Calculated volume per atom and longitudinal speed of sound of crystals of space group P4/mmm

Using UPET and PET-MAD-S 1.6, we calculated the volume per atom and longitudinal speed of sound of 11 crystals of space group P4/mmm, and the table that follows lists them for each crystal.

```
crystal,volume per atom (Å³),longitudinal speed of sound (km/s)
NbVC2,10.3,8.22
Sr2VInO6,12.8,6.86
Ba2VInO6,13.6,6.33
AlIr2W,14.2,5.01
BaSrHf2O6,14.2,6.20
AgPd,16.1,4.00
Al4CuPt,16.7,5.29
ZrAg,19.8,4.07
LuGaIn2,21.7,3.46
NaAgCl2,21.8,3.85
YAlIn2,22.6,4.21
```

There is a general tendency in the table for the longitudinal speed of sound to decrease as the volume per atom increases. You can see an exception in YAlIn2 and AgPd: YAlIn2 has the larger volume per atom of the two, 22.6 Å³ compared with 16.1 Å³, and still its longitudinal speed of sound (4.21 km/s) is higher than that of AgPd (4.00 km/s). These results do not establish that every crystal listed can be made, and some of them exist only on paper.